# Crystals of space group P3m1 that contain phosphorus: effective electron mass and volume per atom

The table lists the effective electron mass and volume per atom of 8 crystals of space group P3m1 that contain phosphorus. All values were calculated with r2SCAN in VASP 6.6.1.

```
crystal,electron mass (mₑ),volume per atom (Å³)
B3P2N,0.4,9.8
AlBP2,0.4,16.0
Al2BP3,0.4,17.6
Al2Ga6AsP7,0.3,20.6
Al2GaAs2P,0.3,22.0
AlGaInP3,0.1,22.1
GaIn5P6,0.1,24.8
AlGa2Sb2P,0.2,26.2
```

The volume per atom generally decreases with increasing effective electron mass. This holds for most, though not necessarily all, of the crystals. An example against the trend is AlGa2Sb2P. Its effective electron mass of 0.2 mₑ exceeds the 0.1 mₑ of AlGaInP3. Its volume per atom of 26.2 Å³ is nonetheless larger than that of AlGaInP3, which is 22.1 Å³. The volume per atom of AlGa2Sb2P is the largest in this set, at 26.2 Å³. At the other end, B3P2N has a volume per atom of 9.8 Å³. Calculations of this kind do not show whether all of these crystals can be made. Some of them exist only on paper.